**The band gap and electron affinity of single layers**

The table lists the band gap and electron affinity of 10 single layers, all calculated with PBE+SOC in GPAW 26.7.0. The crystal structures had been relaxed with PBE before these calculations.

| crystal | band gap (eV) | electron affinity (eV) |
|---|---|---|
| GeSnSe4 | 0.283 | 5.54 |
| VReMo2S8 | 1.298 | 4.46 |
| Sb2Te3 | 0.350 | 4.61 |
| WMoSe4 | 1.274 | 3.78 |
| Sb2Se3 | 0.424 | 5.05 |
| TiSnS4 | 0.263 | 6.33 |
| WMoSe2S2 | 1.390 | 3.93 |
| V3ReS8 | 0.179 | 5.80 |
| Sb2S3 | 0.610 | 5.29 |
| WMoS4 | 1.538 | 4.17 |

Crystals with a larger band gap mostly have a smaller electron affinity. The tendency does not hold for Sb2S3 and Sb2Te3. The band gap of Sb2S3 is larger (0.610 eV against 0.350 eV), but its electron affinity is larger (5.29 eV against 4.61 eV). Among the 4 crystals that contain molybdenum, the mean band gap is 1.375 eV. The other crystals give a mean of 0.351 eV.